# Results for point defects in crystals that contain lead: maximum atomic spin moment and gap between filled and empty levels

The table lists maximum atomic spin moment and gap between filled and empty levels for 9 point defects in crystals that contain lead, all calculated with LDA in CP2K 2026.2. Before these calculations, the structures had been relaxed with r2SCAN.

```
crystal      crystal structure                                      defect  max. spin moment of an atom (μB)  gap between filled and empty levels (eV)
PbTiO3                    P4mm                   C-doped, cell of 30 atoms                              1.22                                      0.18
PbClF                   P4/nmm                   S-doped, cell of 24 atoms                              0.84                                      0.15
PbSb2S3O3                   Cm                Sb vacancy, cell of 26 atoms                              0.38                                      0.13
PbF2                      Pnma   F vacancy (3-fold site), cell of 23 atoms                              0.52                                      0.04
Pb2SO5                    C2/m                                      25% In                              0.68                                      0.00
Pb5Se2S3                  R-3m  Pb vacancy (site 2 of 3), cell of 29 atoms                              0.00                                      0.00
Ti2SnPb3O9                P4mm  Ti vacancy (site 2 of 2), cell of 29 atoms                              0.00                                      0.00
Si3Ge6SnPb2               P31m                Pb vacancy, cell of 35 atoms                              0.00                                      0.00
PbO2                      Pbcn                  Al-doped, cell of 24 atoms                              0.49                                      0.00
```

On the whole, a larger gap between filled and empty levels went with a larger maximum atomic spin moment in this table. Against this tendency, the Sb vacancy in PbSb2S3O3 had a larger gap between filled and empty levels than Pb2SO5 with 25% In (0.13 eV and 0.00 eV) but a smaller maximum atomic spin moment (0.38 μB and 0.68 μB).